Calculated Poisson's ratio, longitudinal speed of sound and Debye temperature are given for 6 crystals of the CsCl type that contain lithium. The calculations used PBEsol and were run in Quantum ESPRESSO.

| crystal | Poisson's ratio | longitudinal speed of sound (km/s) | elastic Debye temperature (K) |
|---|---|---|---|
| LiMg | 0.2342 | 6.1 | 440.1 |
| LiSc | 0.2702 | 5.6 | 378.1 |
| LiPd | 0.3237 | 4.2 | 309.1 |
| SrLi | 0.2547 | 3.3 | 186.9 |
| LiTl | 0.2599 | 2.6 | 179.0 |
| BaLi | 0.2220 | 2.6 | 149.9 |

LiMg has the highest Debye temperature in this set (440.1 K). The lowest value is that of BaLi (149.9 K). A higher longitudinal speed of sound mostly goes with a higher Debye temperature in this set.